Ionisation energy, minimum direct gap and electron affinity across films with (100) faces, calculated values

The table below lists the ionisation energy, minimum direct gap and electron affinity of 9 films with (100) faces, which I calculated with WC in SIESTA 5.4.2. I did not relax the structures in this step. They had been relaxed with r2SCAN beforehand.

| crystal | crystal structure | film | ionisation energy (eV) | minimum direct gap (eV) | electron affinity (eV) |
|---|---|---|---|---|---|
| Mg4ZnO5(100) | C2/m | 12.9 Å | 4.073 | 0.28 | 3.8 |
| CsAuBr3(100) | I4/mmm | 15.3 Å | 6.261 | 1.02 | 5.2 |
| GaIn4As5(100) | I-4 | 14.2 Å | 4.516 | 0.84 | 3.7 |
| Sr2GaSbO6(100) | I4/m | 8.3 Å | 5.789 | 1.11 | 4.7 |
| AlIn2SbAs2(100) | Imm2 | 4.3 Å | 5.068 | 1.43 | 3.6 |
| Cd6TeS5(100) | C2 | 18.9 Å | 5.559 | 1.20 | 4.4 |
| In3As2P(100) | Imm2 | 6.4 Å | 5.000 | 0.98 | 4.4 |
| MgCd2S3(100) | Pmn2_1 | 8.2 Å | 6.191 | 2.30 | 3.9 |
| Ga5As3P2(100) | Imm2 | 7.9 Å | 5.032 | 1.11 | 3.9 |

The minimum direct gap ranges from 0.28 eV for Mg4ZnO5(100) to 2.30 eV for MgCd2S3(100). Ionisation energy and minimum direct gap broadly move together. Most crystals with a higher ionisation energy also have a larger minimum direct gap. An example against the trend: CsAuBr3(100) has a higher ionisation energy than AlIn2SbAs2(100), 6.261 eV compared with 5.068 eV, and still a smaller minimum direct gap, 1.02 eV compared with 1.43 eV. CsAuBr3(100) and MgCd2S3(100) have nearly the same ionisation energy (6.261 eV and 6.191 eV) but clearly different minimum direct gaps (1.02 eV and 2.30 eV).